The volume per atom, density and band gap of crystals of space group P-4m2

For 8 crystals of space group P-4m2 we have calculated the volume per atom, density and band gap with r2SCAN+D4, using the unnamed code, and the results are collected in the following table. The mean atomic mass needs no calculation of this kind, since the formula determines it.

```json
[
  {"crystal": "In2SbAs", "volume per atom (Å³)": 31.5, "density (g/cm³)": 5.62, "band gap (eV)": 0.0, "mean atomic mass (u)": 106.58},
  {"crystal": "ZnCdSe2", "volume per atom (Å³)": 24.1, "density (g/cm³)": 5.79, "band gap (eV)": 1.4, "mean atomic mass (u)": 83.93},
  {"crystal": "Bi2SBr2O", "volume per atom (Å³)": 23.6, "density (g/cm³)": 7.34, "band gap (eV)": 1.5, "mean atomic mass (u)": 104.30},
  {"crystal": "InAlN2", "volume per atom (Å³)": 12.7, "density (g/cm³)": 5.56, "band gap (eV)": 1.6, "mean atomic mass (u)": 42.45},
  {"crystal": "CdHg3Te4", "volume per atom (Å³)": 35.0, "density (g/cm³)": 7.26, "band gap (eV)": 0.0, "mean atomic mass (u)": 153.07},
  {"crystal": "CdZnS2", "volume per atom (Å³)": 22.1, "density (g/cm³)": 4.55, "band gap (eV)": 2.0, "mean atomic mass (u)": 60.48},
  {"crystal": "CuAgBr2", "volume per atom (Å³)": 25.7, "density (g/cm³)": 5.34, "band gap (eV)": 0.8, "mean atomic mass (u)": 82.81},
  {"crystal": "Bi2SCl2O", "volume per atom (Å³)": 21.7, "density (g/cm³)": 6.83, "band gap (eV)": 1.6, "mean atomic mass (u)": 89.49}
]
```

Of all the crystals in the table, Bi2SBr2O has the highest density, 7.34 g/cm³, and CdZnS2 the lowest, 4.55 g/cm³. Crystals with a higher density tend to have a higher mean atomic mass as well, though the rule is not without exceptions. Exceptions exist, and Bi2SCl2O and In2SbAs provide one. Although Bi2SCl2O has the higher density of the two, 6.83 g/cm³ against 5.62 g/cm³, its mean atomic mass of 89.49 u is lower than that of In2SbAs, 106.58 u. One might expect In2SbAs, with its heavier atoms, to be the denser crystal. It is the less dense one because its volume per atom is 31.5 Å³, against 21.7 Å³ for Bi2SCl2O, and density is mean atomic mass divided by this volume. A similar density does not mean a similar mean atomic mass, as In2SbAs and InAlN2 show. Their density is 5.62 g/cm³ and 5.56 g/cm³, their mean atomic mass 106.58 u and 42.45 u.